A survey of mean nearest-neighbour distance and density in crystals that contain tin

This table gathers the mean nearest-neighbour distance and density of 8 crystals that contain tin, all computed at the PBEsol level with SIESTA 5.4.2.

| crystal | mean nearest-neighbour distance (Å) | density (g/cm³) |
|---|---|---|
| GeSn3O8 (Pmmm) | 2.02 | 6.487 |
| MgSn2O5 (Cmcm) | 2.05 | 5.250 |
| Ag2SnPbO4 (P-6m2) | 2.18 | 7.553 |
| InCu9Sn2 (P2) | 2.57 | 9.105 |
| NaSnP (P6_3mc) | 2.73 | 3.748 |
| CuAg2Sn (P2_1/m) | 2.75 | 9.744 |
| Ag3Au3Sn2 (Pm) | 2.90 | 12.880 |
| Ba3Al2Sn2 (Immm) | 3.06 | 4.820 |

The largest mean nearest-neighbour distance in the table belongs to Ba3Al2Sn2 (3.06 Å), the smallest to GeSn3O8 (2.02 Å). The mean nearest-neighbour distance does not appear to follow the density in any recognisable way here.